# Data on films with (11-20) faces that contain platinum: surface energy, mean nearest-neighbour distance, density of states near the Fermi level and work function

The table below lists the surface energy, mean nearest-neighbour distance, density of states near the Fermi level and work function of 8 films with (11-20) faces that contain platinum, all calculated with PBEsol in VASP 6.6.1.

| crystal | crystal structure | film | surface energy (J/m²) | mean nearest-neighbour distance (Å) | DOS within 0.2 eV of the Fermi level (states/eV per atom) | work function (eV) |
|---|---|---|---|---|---|---|
| CoNiPt(11-20) | P3m1 | 6.6 Å | 2.37 | 2.40 | 1.2 | 4.8 |
| NiPt(11-20) | WC type | 8.0 Å | 2.28 | 2.48 | 1.6 | 5.1 |
| Al3CuPt(11-20) | P3m1 | 8.4 Å | 1.37 | 2.48 | 0.3 | 4.7 |
| PtRu(11-20) | WC type | 4.1 Å | 2.73 | 2.49 | 1.8 | 5.2 |
| ZnPtAs2(11-20) | R3m | 8.0 Å | 0.21 | 2.49 | 0.3 | 4.6 |
| CoPt(11-20) | R-3m | 9.3 Å | 2.39 | 2.52 | 1.2 | 4.8 |
| PdPtSnSb(11-20) | P3m1 | 4.1 Å | 0.81 | 2.62 | 0.3 | 4.6 |
| PdPt(11-20) | R-3m | 6.9 Å | 2.15 | 2.64 | 1.8 | 4.9 |

The work function and the density of states near the Fermi level tend to rise together: where the work function is larger, the density of states near the Fermi level is mostly higher too. The tendency does not hold for every pair. NiPt(11-20) has the larger work function (5.1 eV against 4.9 eV for PdPt(11-20)), yet its density of states near the Fermi level of 1.6 states/eV per atom is lower than that of PdPt(11-20), at 1.8 states/eV per atom.